We calculated the mean nearest-neighbour distance and minimum direct gap of 10 crystals that contain rubidium with r2SCAN+rVV10 in VASP 6.6.1, and the table collects the results. The mean atomic mass is not a result of the calculations. It follows from the formula.

| crystal | structure | mean nearest-neighbour distance (Å) | minimum direct gap (eV) | mean atomic mass (u) |
|---|---|---|---|---|
| RbCdF3 | cubic perovskite | 2.39 | 5.6 | 51 |
| RbH | rock salt | 2.98 | 3.2 | 43 |
| RbMgBO3 | P6_3/mmc | 1.74 | 5.0 | 28 |
| RbCdCl3 | cubic perovskite | 2.81 | 3.3 | 61 |
| Rb2PtH4 | I4/mmm | 2.02 | 3.0 | 53 |
| Rb2S | antifluorite | 3.34 | 2.7 | 68 |
| Rb3AuO | Pm-3m | 2.96 | 0.3 | 94 |
| Rb2PtC2 | P-3m1 | 2.15 | 1.2 | 78 |
| RbAu | CsCl type | 3.50 | 1.7 | 141 |
| Rb2Te | antifluorite | 3.68 | 2.4 | 100 |

- Comparing any two crystals, the one with the higher mean atomic mass usually has the smaller minimum direct gap.
- The tendency does not hold for RbAu and Rb3AuO. Although RbAu has the higher mean atomic mass, 141 u compared with 94 u, its minimum direct gap of 1.7 eV is larger than the 0.3 eV of Rb3AuO.
- The minimum direct gap ranges from 0.3 eV for Rb3AuO to 5.6 eV for RbCdF3.